# Calculated degree of spin polarisation near the Fermi level, density of states near the Fermi level and formation energy of crystals that contain nitrogen

For 6 crystals that contain nitrogen, the table gives the degree of spin polarisation near the Fermi level, density of states near the Fermi level and formation energy. These are calculated values, obtained with PBEsol in VASP 6.6.1. The mean atomic mass is not a result of the calculations. It follows directly from the formula of each crystal.

| crystal | degree of spin polarisation (%) | mean atomic mass (u) | DOS within 0.2 eV of the Fermi level (states/eV per atom) | formation energy (eV/atom) |
|---|---|---|---|---|
| ZrTiCrN3 (P3m1) | 3.89 | 39 | 0.39 | −1.45 |
| Zr2HfVN4 (C2/m) | 4.62 | 58 | 0.37 | −1.74 |
| Sc2CrN2O2 (P-6m2) | 22.14 | 29 | 0.16 | −1.97 |
| NbCrWN3 (Imm2) | 28.27 | 62 | 0.42 | −0.64 |
| La2MoN2O2 (P-6m2) | 31.37 | 62 | 0.29 | −1.75 |
| Mn3N2 (I4/mmm) | 32.50 | 39 | 0.71 | −0.33 |

Of all the crystals in the table, Mn3N2 has the highest formation energy, −0.33 eV/atom, and Sc2CrN2O2 the lowest, −1.97 eV/atom. Here the formation energy and the density of states near the Fermi level put the crystals in the same order, from the first crystal to the last.